Listed below are 10 crystals that contain indium together with their formation energy, mean nearest-neighbour distance and density. These values were obtained from calculations with LDA performed in GPAW. The mean atomic mass required no calculation of the crystal and was obtained from the formula alone.

| crystal | structure | formation energy (eV/atom) | mean nearest-neighbour distance (Å) | mean atomic mass (u) | density (g/cm³) |
|---|---|---|---|---|---|
| YInO3 | R32 | -2.8705 | 2.1520 | 50.3 | 6.362 |
| Ga3InSeS3 | P3m1 | -0.6352 | 2.4009 | 62.4 | 4.600 |
| InAlN2 | P3m1 | -0.8305 | 1.9382 | 42.5 | 5.618 |
| Nb6InCd | Pm-3 | 0.0538 | 2.6659 | 98.1 | 9.287 |
| AlGaIn2O6 | P-6m2 | -2.3190 | 1.9535 | 42.2 | 6.355 |
| In2Ge2O7 | C2/m | -1.9147 | 1.8197 | 44.3 | 5.798 |
| YInAg2Te4 | I-4 | -0.4212 | 2.7451 | 116.2 | 5.871 |
| AlIn2Sb2As | I-4m2 | -0.1400 | 2.6375 | 95.8 | 5.390 |
| TiInFeCo | F-43m | -0.3019 | 2.5578 | 69.4 | 8.942 |
| InAuSe2 | P3m1 | -0.1976 | 2.5568 | 117.4 | 7.304 |

- Among these crystals, YInO3 had the lowest formation energy (-2.8705 eV/atom) and Nb6InCd the highest (0.0538 eV/atom).
- Crystals with a higher formation energy generally also had a higher mean atomic mass.
- An exception to this tendency was InAlN2: its formation energy was higher than that of YInO3 (-0.8305 eV/atom against -2.8705 eV/atom), yet its mean atomic mass was lower (42.5 u against 50.3 u).
- Averaged over the 3 crystals that contain oxygen, the formation energy was -2.3681 eV/atom, compared with -0.3532 eV/atom for the remaining crystals.